## Distance to the site's neighbours and substitution energy of point defects in crystals that contain silver

The table below lists distance to the site's neighbours and substitution energy for 10 point defects in crystals that contain silver, all calculated with PBE in Quantum ESPRESSO.

| crystal | crystal structure | defect | mean distance to neighbours (Å) | substitution energy (eV) |
|---|---|---|---|---|
| Al2NiAgRu | I4mm | Pd-doped, cell of 25 atoms | 2.7259 | -1.12 |
| In4CuAg | I422 | Li-doped, cell of 24 atoms | 2.8576 | -0.48 |
| CaAg | Cmcm | Ga-doped, cell of 24 atoms | 3.1115 | -0.07 |
| Cu3AgO2 | R-3m | Hg-doped, cell of 24 atoms | 2.6887 | 0.14 |
| MgAgSb | P4/nmm | Bi-doped, cell of 24 atoms | 3.1152 | 0.16 |
| CuAgBr2 | R3m | Hg-doped, cell of 28 atoms | 2.8917 | 0.23 |
| CrAgSeS | R3m | P-doped, cell of 28 atoms | 2.4944 | 0.71 |
| Lu2AgIrBi2 | R3m | Ru-doped, cell of 24 atoms | 2.8365 | 0.85 |
| Ag4SeS | Amm2 | Bi-doped, cell of 24 atoms | 2.9301 | 1.25 |
| Al6CoAg3 | P3m1 | Pb-doped, cell of 30 atoms | 2.6088 | 1.37 |

Bi-doped MgAgSb shows the largest distance to the site's neighbours in the table (3.1152 Å), while P-doped CrAgSeS shows the smallest (2.4944 Å). Across these crystals, substitution energies and distances to the site's neighbours vary without evident connection.